### Calculated values of Fermi velocity and density of states near the Fermi level across crystals with the Heusler structure

What follows is a table of Fermi velocity and density of states near the Fermi level for 6 crystals with the Heusler structure, computed with VASP 6.6.1 at the optB86b-vdW level. The calculations start from crystal structures that had previously been relaxed with r2SCAN. The column with the mean atomic mass is taken from the formula of each crystal rather than from the calculations.

| crystal | mean Fermi velocity (×10⁵ m/s) | DOS within 0.2 eV of the Fermi level (states/eV per atom) | mean atomic mass (u) |
|---|---|---|---|
| Cu2AuSn | 10.970 | 0.263 | 111 |
| LiGa2Ir | 8.038 | 0.396 | 85 |
| NiCu2Sn | 7.590 | 0.423 | 76 |
| CoCu2Sn | 3.745 | 0.812 | 76 |
| Ta2NbIr | 3.551 | 0.454 | 162 |
| TiInNi2 | 2.849 | 0.887 | 70 |

- Among the crystals listed, the highest density of states near the Fermi level belongs to TiInNi2 (0.887 states/eV per atom) and the lowest density of states near the Fermi level to Cu2AuSn (0.263 states/eV per atom).
- The Fermi velocities and densities of states near the Fermi level in the table broadly move in opposite directions, so that a crystal with a higher Fermi velocity usually has a lower density of states near the Fermi level.
- Set against Ta2NbIr, CoCu2Sn breaks the pattern: with 3.745 ×10⁵ m/s its Fermi velocity is higher than the 3.551 ×10⁵ m/s of Ta2NbIr, but with 0.812 states/eV per atom its density of states near the Fermi level is higher than the 0.454 states/eV per atom of Ta2NbIr.